### Computed formation energy and volume per atom across crystals that contain titanium

This section collects formation energy and volume per atom for 9 crystals that contain titanium. The values are results of TM calculations carried out with VASP 6.6.1. Note on the table: the mean atomic mass follows from the formula and is not an output of the calculations.

```
crystal                     formation energy (eV/atom)  volume per atom (Å³)  mean atomic mass (u)
BaTiSe3 (cubic perovskite)                     -1.5244                  25.4                 84.42
BaTiS3 (cubic perovskite)                      -1.7987                  22.0                 56.28
TiGe (NiAs type)                               -0.4933                  17.5                 60.25
Ti2N2O (I4/mmm)                                -1.9323                  14.3                 27.95
TiNbSi4 (Amm2)                                 -0.6565                  14.2                 42.19
BaTiO3 (cubic perovskite)                      -3.2817                  12.8                 46.64
Ti4CN (Cmmm)                                   -1.0638                  12.7                 36.25
La2MgTiO6 (R-3)                                -3.4199                  12.1                 44.60
TiSi2C3 (P3m1)                                 -0.1819                  11.2                 23.34
```

At the upper end of the volume per atom column stands BaTiSe3 with 25.4 Å³. At the lower end stands TiSi2C3 with 11.2 Å³. There is a general tendency for the volume per atom to be larger in crystals whose mean atomic mass is higher. An exception is found in La2MgTiO6 and Ti2N2O. The mean atomic mass is 44.60 u for La2MgTiO6 and 27.95 u for Ti2N2O, so La2MgTiO6 has the higher mean atomic mass, while its volume per atom, 12.1 Å³, is smaller than that of Ti2N2O, 14.3 Å³.